For this exercise we computed the maximum zone-centre phonon frequency without LO shift, minimum optical phonon frequency and mean nearest-neighbour distance of 10 crystals that contain aluminium with MACE-MPA-0, using MACE, and collected the results in the following table.

| crystal | structure | max. phonon at Γ, no LO shift (cm⁻¹) | min. optical phonon at Γ (cm⁻¹) | mean nearest-neighbour distance (Å) |
|---|---|---|---|---|
| TaAlN2 | P3m1 | 658.7 | 158.65 | 1.932 |
| AlGa5N6 | Cm | 708.0 | 137.96 | 1.943 |
| Al3AsP2 | Imm2 | 412.0 | 115.84 | 2.389 |
| Ti3Al2Cu2 | I4mm | 278.2 | 91.53 | 2.642 |
| AlFePdRh | Pmmm | 269.7 | 75.68 | 2.623 |
| Sc2AlBiO6 | Cm | 690.4 | 58.45 | 2.040 |
| AlGa2SbAs2N2 | P3m1 | 602.8 | 30.98 | 2.114 |
| AlCo4W | F-43m | 334.3 | -46.71 | 2.436 |
| AlRuBi2O6 | R-3m | 640.0 | -173.95 | 2.018 |
| YSc2AlN4 | P4mm | 658.0 | -269.23 | 2.144 |

As for the mean nearest-neighbour distance, the two ends of the range are marked by Ti3Al2Cu2 with 2.642 Å and by TaAlN2 with 1.932 Å. Crystals with a higher maximum zone-centre phonon frequency without LO shift tend to have a smaller mean nearest-neighbour distance. Not every pair follows the trend. Compare AlGa5N6 and TaAlN2: the maximum zone-centre phonon frequency without LO shift is 708.0 cm⁻¹ for AlGa5N6 and 658.7 cm⁻¹ for TaAlN2, while the mean nearest-neighbour distance is 1.943 Å and 1.932 Å, so here the mean nearest-neighbour distance is larger for the crystal whose maximum zone-centre phonon frequency without LO shift is higher. Where the table gives a negative phonon frequency, the frequency is in fact imaginary, and we take this as a sign that the structure is not stable as it stands.